Listed below are 10 point defects in crystals that contain bismuth together with their maximum shift of a host atom, gap between filled and empty levels and outward shift of the neighbours. The values come from PBE calculations performed in VASP 6.6.1.

| crystal | crystal structure | defect | max. shift of a host atom (Å) | gap between filled and empty levels (eV) | mean outward shift of neighbours (Å) |
|---|---|---|---|---|---|
| BiSbTe2Se | – | Bi vacancy, sheet, cell of 19 atoms | 2.3 | 0.000 | 0.3 |
| BiFeO3 | R3c | Bi vacancy, cell of 29 atoms | 0.4 | 0.000 | 0.2 |
| CrBiO3 | R32 | O vacancy (2-fold site), cell of 29 atoms | 0.3 | 0.193 | 0.2 |
| ScFe2BiO6 | R3 | Bi vacancy, cell of 39 atoms | 0.3 | 0.000 | 0.1 |
| Bi2Sb2Te5Se | – | Bi-on-Sb antisite, sheet, cell of 20 atoms | 0.1 | 0.701 | 0.1 |
| Bi2Sb2Te3Se3 | – | Te-on-Se antisite (next to 1 Bi and 2 Sb), sheet, cell of 20 atoms | 0.1 | 0.734 | 0.0 |
| Bi2S2O | – | O vacancy, sheet, cell of 19 atoms | 0.3 | 0.025 | 0.0 |
| BiSbSe3 | – | Se vacancy (next to 2 Bi and 1 Sb), sheet, cell of 19 atoms | 0.2 | 0.317 | -0.1 |
| BiSb3Te3S3 | – | Sb-on-S antisite (next to 2 Bi and 1 Sb), sheet, cell of 20 atoms | 0.4 | 0.000 | -0.1 |
| YbMg2Bi2 | P-3m1 | Bi vacancy, −1.2% biaxial strain in the (0001) plane, cell of 29 atoms | 0.4 | 0.000 | -0.1 |

Splitting the table by whether the crystals contain selenium gives mean gaps between filled and empty levels of 0.438 eV for those 4 and 0.036 eV for the rest. The gaps between filled and empty levels and maximum shifts of a host atom broadly run against each other: where the gap between filled and empty levels is larger, the maximum shift of a host atom is mostly smaller.